**Films that contain caesium: calculated band gap, electron affinity and ionisation energy**

For 19 films that contain caesium, the band gap, electron affinity and ionisation energy were calculated in VASP 6.6.1 at the PBEsol level and are listed below.

| crystal | crystal structure | film | band gap (eV) | electron affinity (eV) | ionisation energy (eV) |
|---|---|---|---|---|---|
| CsLi2Cl3(110) | Cmcm | 7.3 Å | 5.4 | 1.536 | 6.93 |
| Cs2SnF6(11-20) | P-3m1 | 9.4 Å | 5.2 | 2.862 | 8.05 |
| Cs2HfCl6(111) | Fm-3m | 17.9 Å | 4.2 | 2.632 | 6.80 |
| Cs5Br4Cl(100) | I4/m | 22.6 Å | 4.1 | 1.386 | 5.45 |
| CsSrBr3(001) | Pnma | 12.1 Å | 4.0 | 2.528 | 6.57 |
| CsI(110) | rock salt | 13.5 Å | 3.5 | 1.650 | 5.14 |
| CsBiF6(11-20) | – | 8 Å, F at the surface | 3.3 | 6.324 | 9.66 |
| CsCdBr3(10-10) | P6_3/mmc | 19.8 Å | 2.9 | 2.809 | 5.75 |
| Cs2PtF6(110) | Fm-3m | 6.3 Å | 2.7 | 3.714 | 6.46 |
| Cs2NaScI6(110) | Fm-3m | 8.4 Å | 2.5 | 3.341 | 5.81 |
| CsPbBr3(100) | I4/mcm | 12.2 Å | 2.2 | 3.637 | 5.83 |
| CsKS(110) | half-Heusler | 10.9 Å | 1.8 | 1.392 | 3.19 |
| CsKSe(110) | half-Heusler | 5.7 Å | 1.8 | 1.389 | 3.19 |
| Cs2PtBr6(110) | – | 8 Å, Br at the surface | 1.6 | 4.743 | 6.37 |
| CsRbSe(100) | P4/nmm | 11.5 Å | 1.6 | 1.611 | 3.23 |
| Cs2S3(100) | Cmc2_1 | 11.4 Å | 1.5 | 2.804 | 4.29 |
| CsHgSe(001) | – | 7 Å, Cs at the surface | 1.0 | 1.467 | 2.46 |
| Cs2PtC2(11-20) | P-3m1 | 11.2 Å | 0.9 | 1.096 | 2.04 |
| Cs2O(11-20) | R-3m | 10.3 Å | 0.8 | 1.439 | 2.27 |

As a general tendency, a larger band gap goes with a higher ionisation energy in this table. One exception: Cs5Br4Cl(100) has the larger band gap (4.1 eV against 2.7 eV for Cs2PtF6(110)), yet its ionisation energy (5.45 eV) is lower than that of Cs2PtF6(110) (6.46 eV).